Crystals that contain cadmium: calculated formation energy, density and mean nearest-neighbour distance

Calculations with rVV10 in the unnamed plane-wave code yielded the formation energy, density and mean nearest-neighbour distance of 13 crystals that contain cadmium, which are listed below. The mean atomic mass listed in the table follows from the composition and requires no calculation.

```
crystal        structure  mean atomic mass (u)  formation energy (eV/atom)  density (g/cm³)  mean nearest-neighbour distance (Å)
CdHgS2             P-6m2                    94                       -0.24            5.409                               2.5087
CdSnTeSe2            R3m                   103                       -0.26            6.200                               2.8823
TiCdSnTe4            R3m                   113                       -0.33            6.043                               2.8976
CdSnTeSe              Pm                   109                       -0.36            6.147                               2.9032
Cd3Sn3Te3SeS2         Cm                   102                       -0.40            6.056                               2.9213
Cd3SnTeSe3          P4mm                   103                       -0.42            6.428                               2.8727
CdSn5Se6            Pmm2                    98                       -0.47            5.844                               2.9177
CdSn5S6               Pm                    75                       -0.60            4.951                               2.6785
CdFeBr4             C2/m                    81                       -0.88            4.915                               2.6913
CdGe2SnO5           P3m1                    51                       -1.10            5.585                               2.1331
In2CdSnO4           P4mm                    66                       -1.10            6.012                               2.2301
CdSnO2                Cm                    66                       -1.20            6.573                               2.2029
MgCd3Sn2O6          P4mm                    58                       -1.23            5.712                               2.2212
```

For most of the crystals, a higher mean atomic mass goes together with a higher formation energy. An exception is Cd3SnTeSe3: its mean atomic mass (103 u) is higher than that of CdHgS2 (94 u), yet its formation energy (-0.42 eV/atom) is lower than that of CdHgS2 (-0.24 eV/atom).

Of all entries, CdHgS2 shows the highest formation energy, -0.24 eV/atom, and MgCd3Sn2O6 the lowest, -1.23 eV/atom. Separating the 4 crystals that contain oxygen from the others gives mean values of the formation energy of -1.16 eV/atom and -0.44 eV/atom, respectively.